## Computed distance to the site's neighbours and density of states near the Fermi level of lutetium-doped crystals

The table lists 13 lutetium-doped crystals together with their distance to the site's neighbours and density of states near the Fermi level, calculated with HSE06 in the unnamed plane-wave code.

| crystal | crystal structure | defect | mean distance to neighbours (Å) | DOS within 0.4 eV of the Fermi level (states/eV per atom) |
|---|---|---|---|---|
| YC2 | I4/mmm | Lu-doped, cell of 24 atoms | 2.59 | 0.216 |
| ScB2 | P6/mmm | Lu-doped, cell of 54 atoms | 2.55 | 0.224 |
| Nb | bcc | Lu-doped, cell of 32 atoms | 2.97 | 1.155 |
| Au5Sn | R32 | Lu-doped, cell of 24 atoms | 3.01 | 0.268 |
| Ru | hcp | Lu-doped, cell of 36 atoms | 2.75 | 0.639 |
| MoP | WC type | Lu-doped, cell of 36 atoms | 2.56 | 0.320 |
| Pt | fcc | Lu-doped, cell of 36 atoms | 2.80 | 1.063 |
| Ag | fcc | Lu-doped, cell of 27 atoms | 2.97 | 0.284 |
| Sc2C | CdI2 type | Lu-doped, cell of 27 atoms | 2.38 | 0.548 |
| YB4 | P4/mbm | Lu-doped, cell of 40 atoms | 2.80 | 0.094 |
| MoN | P6_3/mmc | Lu-doped, cell of 32 atoms | 2.28 | 0.292 |
| HfN | rock salt | Lu-doped, cell of 54 atoms | 2.30 | 0.234 |
| ScZr3Co8 | R3m | Lu-doped, cell of 48 atoms | 2.88 | 0.779 |

The largest distance to the site's neighbours in the table belongs to Lu-doped Au5Sn, with 3.01 Å, and the smallest to Lu-doped MoN, with 2.28 Å. No systematic dependence of the distance to the site's neighbours on the density of states near the Fermi level can be discerned among the crystals listed.